Below you will find 12 crystals that contain gold, together with their melting point, volume per atom and density. These numbers were calculated using VASP 6.6.1 and PBEsol. Melting was simulated with a machine-learned potential, and the result corrected to PBEsol.

| crystal | structure | melting point (K) | volume per atom (Å³) | density (g/cm³) |
|---|---|---|---|---|
| HfAu2 | I4/mmm | 1821.31 | 17.9 | 17.74 |
| YAu | CsCl type | 1791.52 | 22.3 | 10.63 |
| ScAu2 | I4/mmm | 1717.10 | 17.8 | 13.63 |
| MgAu | CsCl type | 1352.35 | 17.3 | 10.64 |
| LaAu2 | Imma | 1267.97 | 22.9 | 12.87 |
| Al2Au | antifluorite | 1207.53 | 18.0 | 7.71 |
| AlAu | Pnma | 869.05 | 17.0 | 10.93 |
| BeAu2 | I4/mmm | 828.68 | 14.0 | 15.97 |
| AlAu2 | I4/mmm | 790.83 | 16.1 | 14.45 |
| Ga2Au | antifluorite | 689.01 | 18.8 | 9.92 |
| GaAu | Pnma | 637.43 | 17.4 | 12.75 |
| AuPb2 | I4/mcm | 596.59 | 25.4 | 13.32 |

For these crystals, the density and the melting point do not appear to be related in any clear way. Although LaAu2 and GaAu are almost level in density (12.87 g/cm³ against 12.75 g/cm³), the melting point of LaAu2 is 1267.97 K and that of GaAu is 637.43 K.